### Table of density of states near the Fermi level and Fermi velocity for crystals with the Heusler structure

For 10 crystals with the Heusler structure, the density of states near the Fermi level and Fermi velocity were calculated with PBE using FLEUR MaX-R8.1, and the results are collected below. Lattice parameters and atomic positions were fixed at the values from a PBEsol relaxation. Unlike the calculated columns, the mean atomic mass comes from the formula.

```
crystal,DOS within 0.2 eV of the Fermi level (states/eV per atom),mean Fermi velocity (×10⁵ m/s),mean atomic mass (u)
Cd2AgAu,0.2,14.6,132.4
InRu2W,1.2,2.1,125.2
Y2NiIr,0.5,5.9,107.2
InNi2Sb,0.5,4.7,88.5
Ni2PdSn,0.6,5.8,85.6
HfVMn2,0.7,3.8,84.8
AlCo2W,1.0,2.2,82.2
AlGaRu2,0.8,5.0,74.7
VMn2Sn,0.6,2.3,69.9
MgNi2Ge,0.5,5.9,53.6
```

- The density of states near the Fermi level is highest for InRu2W, at 1.2 states/eV per atom, and lowest for Cd2AgAu, at 0.2 states/eV per atom.
- Crystals with a higher density of states near the Fermi level tend to have a lower Fermi velocity.
- The trend does not hold for AlGaRu2 and VMn2Sn, among others: AlGaRu2 has the higher density of states near the Fermi level of the two (0.8 states/eV per atom against 0.6 states/eV per atom) but a higher Fermi velocity (5.0 ×10⁵ m/s against 2.3 ×10⁵ m/s).